Here we give the distance to the site's neighbours and change in volume per atom of 8 point defects in crystals that contain platinum. The values come from PET-MAD-S 1.6 calculations in UPET 0.3.1.

```
crystal      crystal structure                                          defect  mean distance to neighbours (Å)  change in volume (%)
Al3Cu3AgPt5               P2/m                                          20% Au                            2.768                  1.68
Pt2SiGe                     Pm                      Sb-doped, cell of 32 atoms                            2.799                  1.64
InPt5P                  P4/mmm                      Ge-doped, cell of 28 atoms                            2.504                  0.96
YPt2Ge2                   Cmme                      As-doped, cell of 30 atoms                            2.530                  0.39
CoPtSi2                 Pmn2_1                      Ga-doped, cell of 32 atoms                            2.579                  0.20
K2PtC2                   P-3m1  25% Au, +2% biaxial strain in the (0001) plane                            1.985                  0.14
LaGa2PtIr                 Cmme                      Zn-doped, cell of 30 atoms                            2.539                  0.08
Nb3Pt                    Pm-3n                                          25% Ni                            2.831                 -1.26
```

For these crystals, the change in volume per atom and the distance to the site's neighbours do not seem to be related. The change in volume per atom ranges from -1.26 % for Nb3Pt with 25% Ni to 1.68 % for Al3Cu3AgPt5 with 20% Au.